# A table of electron affinity and band gap for films that contain oxygen

We report the electron affinity and band gap of 6 films that contain oxygen, calculated at the rSCAN level with VASP 6.6.1. Geometry relaxation had been carried out with LDA before these calculations.

```
crystal       crystal structure    film  electron affinity (eV)  band gap (eV)
Al2CO(11-20)              P-6m2   8.6 Å                    2.58           2.75
AgTcO4(001)              I4_1/a  11.1 Å                    5.81           1.23
In2O3(0001)                R-3c   9.6 Å                    4.63           2.07
SiSe2O6(010)             P2_1/c   6.5 Å                    4.48           2.88
LaYO3(010)               P2_1/m   7.5 Å                    1.09           3.33
HfTiO4(100)               I-4m2   5.8 Å                    3.97           2.98
```

Electron affinities range from 1.09 eV for LaYO3(010) to 5.81 eV for AgTcO4(001). The data show a tendency for electron affinity to be smaller where band gap is larger. An exception is SiSe2O6(010), whose band gap of 2.88 eV exceeds that of Al2CO(11-20) (2.75 eV), yet whose electron affinity (4.48 eV) is larger than that of Al2CO(11-20) (2.58 eV).